### A table of maximum shift of a host atom, outward shift of the neighbours, density of states near the Fermi level and defect formation energy for aluminium vacancies

In this section we turn to 8 aluminium vacancies, whose maximum shift of a host atom, outward shift of the neighbours, density of states near the Fermi level and defect formation energy were calculated with r2SCAN using the unnamed code and are set out in the table below.

```
crystal      crystal structure                                                 defect  max. shift of a host atom (Å)  mean outward shift of neighbours (Å)  DOS within 0.4 eV of the Fermi level (states/eV per atom)  defect formation energy (eV)
Ti3Ta3Al2C4               P3m1   Al vacancy (next to 6 Al and 6 Ti), cell of 47 atoms                           0.08                                −0.005                                                      0.404                          3.22
HfNbAlC                  P-3m1                           Al vacancy, cell of 31 atoms                           0.09                                −0.008                                                      0.417                          3.22
Ti4Al5Ag                P4/mmm             Al vacancy (site 1 of 3), cell of 39 atoms                           0.07                                −0.009                                                      0.663                          2.96
AlNi                 CsCl type                           Al vacancy, cell of 31 atoms                           0.02                                −0.012                                                      0.461                          1.40
LaYAl6                   P-6m2             Al vacancy (site 1 of 2), cell of 47 atoms                           0.12                                −0.013                                                      0.355                          1.66
Al5Mo                     R-3c   Al vacancy (next to 9 Al and 3 Mo), cell of 35 atoms                           0.13                                −0.035                                                      0.194                          1.05
Al7Ni                     C2/m  Al vacancy (next to 11 Al and 1 Ni), cell of 31 atoms                           0.23                                −0.041                                                      0.397                          0.65
AlGa                        Pm   Al vacancy (next to 8 Al and 4 Ga), cell of 31 atoms                           0.14                                −0.059                                                      0.335                          0.45
```

Of the crystals listed, the Al vacancy in Ti4Al5Ag has the highest density of states near the Fermi level, 0.663 states/eV per atom, and the Al vacancy in Al5Mo the lowest, at 0.194 states/eV per atom. A tendency can be seen between the two properties, in that a larger maximum shift of a host atom usually comes with a lower density of states near the Fermi level. Compare the Al vacancy in Al7Ni and the Al vacancy in Al5Mo. Although the maximum shift of a host atom of the Al vacancy in Al7Ni is larger (0.23 Å against 0.13 Å), its density of states near the Fermi level (0.397 states/eV per atom) is higher than the 0.194 states/eV per atom of the Al vacancy in Al5Mo.

The defect energies assume neutral defects and atoms exchanged with the pure elements.